Calculated here with PBEsol in Quantum ESPRESSO 7.5: band gap, surface energy and mean nearest-neighbour distance of 9 films with (100) faces that contain arsenic, one row per crystal.

```
crystal	crystal structure	film	band gap (eV)	surface energy (J/m²)	mean nearest-neighbour distance (Å)
In5Sb2As3(100)	I-4m2	4.4 Å	0.911	0.418	2.652
B3Sb2As(100)	Imm2	3.6 Å	0.827	1.085	2.053
ZrCuSiAs(100)	P4/nmm	7.3 Å	0.000	1.805	2.481
GaInAs2(100)	Pmn2_1	8.3 Å	1.023	0.573	2.488
CaPd2As2(100)	I4/mmm	6.4 Å	0.000	0.944	2.572
Ga3AsP2(100)	Imm2	5.8 Å	0.256	0.863	2.356
Ga3Sb2As(100)	I-4m2	6.3 Å	0.000	0.607	2.554
InPt2As(100)	Pmn2_1	7.4 Å	0.000	1.184	2.514
TaAs(100)	I4_1md	6.9 Å	0.000	2.486	2.552
```

Range of surface energy: from 0.418 J/m² for In5Sb2As3(100) up to 2.486 J/m² for TaAs(100). Set side by side, band gap and surface energy mostly run against each other, a larger band gap going with a lower surface energy. An exception is B3Sb2As(100) against Ga3Sb2As(100). Its band gap is larger (0.827 eV against 0.000 eV), yet its surface energy is higher (1.085 J/m² against 0.607 J/m²). Averaged over the 3 crystals that contain gallium, the surface energy is 0.681 J/m². The remaining crystals average 1.320 J/m².